**Crystals of space group Pm: calculated minimum direct gaps**

Listed below are 13 crystals of space group Pm together with their minimum direct gaps, as calculated with PBE+D3(BJ) in GPAW 26.7.0. The crystal structures had been relaxed beforehand with PBEsol. It should be kept in mind that the mean atomic mass follows from the formula alone and is not a computed result.

```
crystal     minimum direct gap (eV)  mean atomic mass (u)
Ga3InAs3P                      0.25                    72
Cd8Se7S                        0.68                    93
Al2GaInSe6                     0.86                    71
MgZn2CdO4                      0.87                    41
Al5GaSb6                       0.89                    78
AlGa3As3P                      0.96                    61
GaIn3O6                        1.18                    51
In4TeSeS2                      1.18                    91
Al2Ga2AsP3                     1.40                    45
Al5GaAs6                       1.44                    55
SiGe5N8                        2.53                    36
Mg4Se3S                        2.83                    46
Si2GeN4                        3.88                    26
```

The minimum direct gap is largest for Si2GeN4 (3.88 eV) and smallest for Ga3InAs3P (0.25 eV). The mean atomic mass and the minimum direct gap broadly run against each other: where the mean atomic mass is higher, the minimum direct gap is usually smaller. The tendency breaks down for Al5GaAs6 and MgZn2CdO4: Al5GaAs6 has the higher mean atomic mass of the two (55 u against 41 u), yet its minimum direct gap (1.44 eV) is larger than that of MgZn2CdO4 (0.87 eV).